**Summary of ionisation energy and minimum direct gap for films with (010) faces that contain arsenic**

For 10 films with (010) faces that contain arsenic, the ionisation energy and minimum direct gap were calculated with PBE in GPAW. The results are given in the following table.

```
crystal            crystal structure    film  ionisation energy (eV)  minimum direct gap (eV)
Al3As2P(010)                    Imm2  18.0 Å                   5.274                      1.5
AlGa2As3(010)                   Imm2   6.1 Å                   5.229                      0.8
GaInAs2(010)                      Cm   4.2 Å                   5.166                      1.7
Al2GaIn2As5(010)                  Cm   8.4 Å                   5.113                      1.2
Al3SbAsP(010)                   Imm2   4.1 Å                   5.028                      1.4
Al3Ga2Sb3As2(010)                 Cm   6.4 Å                   4.971                      0.5
GaIn2Sb2As(010)                   Cm   9.0 Å                   4.716                      0.8
In3Sb2As(010)                   Imm2  13.8 Å                   4.590                      0.2
Na4VSbAs4(010)                  I222   7.0 Å                   3.754                      0.4
Ba3Cd2As4(010)                  C2/m   4.7 Å                   2.825                      0.4
```

The data indicate that ionisation energy and minimum direct gap tend to increase together. A higher ionisation energy is mostly accompanied by a larger minimum direct gap. This does not hold for AlGa2As3(010) and Al3SbAsP(010). The ionisation energy is 5.229 eV for AlGa2As3(010) and 5.028 eV for Al3SbAsP(010), whereas the minimum direct gap is 0.8 eV for AlGa2As3(010) and 1.4 eV for Al3SbAsP(010), so that the minimum direct gap of AlGa2As3(010) is smaller. A mean minimum direct gap of 0.7 eV is obtained for the 5 crystals that contain antimony, against 1.1 eV for all others.